## A survey of point defects in crystals that contain titanium by calculated density of states near the Fermi level and change in volume per atom

In what follows, 16 point defects in crystals that contain titanium are compared by their density of states near the Fermi level and change in volume per atom, all calculated with PBE in VASP.

```
crystal	crystal structure	defect	DOS within 0.4 eV of the Fermi level (states/eV per atom)	change in volume (%)
NaTi2O3	P-3m1	16.7% F	0.6	3.99
Zr3Ti4N7	Immm	12.5% Sn	0.4	2.57
TiVO4	Cmmm	Nb-doped, cell of 24 atoms	0.4	1.84
Ti	hcp	6.25% Mg	1.3	1.01
Ti3Rh5	Pbam	8.33% Hf	0.5	0.97
Ti4NbN5	Immm	20% O	0.5	0.84
Ti2InN	P6_3/mmc	12.5% C	0.5	0.64
Ti4AlN5	R-3m	6.67% O	0.3	0.35
BaTiGe	P4/nmm	12.5% In, −1.6% biaxial strain in the (001) plane	1.3	0.10
TiTaSi4	F222	16.7% Nb	0.3	0.06
Zr2TiN3	P2/m	Hf-doped, cell of 24 atoms	0.4	-0.23
ZrTiSi2	Pmn2_1	12.5% Hf	0.4	-0.24
ZrTiC2	R-3m	Hf-doped, cell of 28 atoms	0.2	-0.31
Ti4Al7Co	Pmmm	7.14% Zn	0.7	-0.40
Ti2Al3Cu	Cm	16.7% Zn	0.8	-0.50
TiRu	CsCl type	25% Zn	0.6	-1.90
```

Here the change in volume per atom and the density of states near the Fermi level appear to vary independently of each other. Across the table, the change in volume per atom is largest for NaTi2O3 with 16.7% F (3.99 %) and smallest for TiRu with 25% Zn (-1.90 %).